### Defect formation energy, outward shift of the neighbours and maximum shift of a host atom of antimony vacancies

With PBE in VASP, the defect formation energy, outward shift of the neighbours and maximum shift of a host atom were calculated for 8 antimony vacancies. The table collects the results.

```json
[
  {"crystal": "Al2Ga3Sb5", "crystal structure": "Cm", "defect": "Sb vacancy (site 4 of 5), cell of 29 atoms", "defect formation energy (eV)": 3.0, "mean outward shift of neighbours (Å)": -0.3, "max. shift of a host atom (Å)": 0.79},
  {"crystal": "Ga4SbAs3", "crystal structure": "P-43m", "defect": "Sb vacancy, cell of 31 atoms", "defect formation energy (eV)": 2.7, "mean outward shift of neighbours (Å)": -0.3, "max. shift of a host atom (Å)": 0.33},
  {"crystal": "AlSb", "crystal structure": "zinc blende", "defect": "Sb vacancy, cell of 31 atoms", "defect formation energy (eV)": 3.7, "mean outward shift of neighbours (Å)": -0.3, "max. shift of a host atom (Å)": 0.31},
  {"crystal": "Ga2InSb3", "crystal structure": "P3m1", "defect": "Sb vacancy (next to 3 Ga and 1 In), cell of 23 atoms", "defect formation energy (eV)": 2.1, "mean outward shift of neighbours (Å)": -0.2, "max. shift of a host atom (Å)": 1.19},
  {"crystal": "AlGaIn4Sb6", "crystal structure": "Pm", "defect": "Sb vacancy (next to 1 Al, 1 Ga and 2 In), cell of 23 atoms", "defect formation energy (eV)": 2.3, "mean outward shift of neighbours (Å)": -0.1, "max. shift of a host atom (Å)": 0.65},
  {"crystal": "GeSb2Te4", "crystal structure": "–", "defect": "Sb vacancy (site 2 of 2), sheet, cell of 27 atoms", "defect formation energy (eV)": 1.5, "mean outward shift of neighbours (Å)": -0.1, "max. shift of a host atom (Å)": 0.24},
  {"crystal": "Sb3As", "crystal structure": "R-3m", "defect": "Sb vacancy, +1.5% biaxial strain in the (0001) plane, cell of 31 atoms", "defect formation energy (eV)": 1.3, "mean outward shift of neighbours (Å)": 0.0, "max. shift of a host atom (Å)": 0.31},
  {"crystal": "Pd2BiSb", "crystal structure": "P-6m2", "defect": "Sb vacancy, cell of 31 atoms", "defect formation energy (eV)": 1.6, "mean outward shift of neighbours (Å)": 0.1, "max. shift of a host atom (Å)": 0.17}
]
```

For the crystals that contain gallium, 4 in number, the mean outward shift of the neighbours is -0.2 Å. The rest come to -0.1 Å. Across the table, a lower defect formation energy is mostly found in crystals whose outward shift of the neighbours is larger. Against this tendency, the Sb vacancy in AlGaIn4Sb6 has a larger outward shift of the neighbours than the Sb vacancy in Ga2InSb3 (-0.1 Å against -0.2 Å) but a higher defect formation energy (2.3 eV against 2.1 eV). All defects are taken as neutral. Their energies refer to exchange of atoms with the pure elements.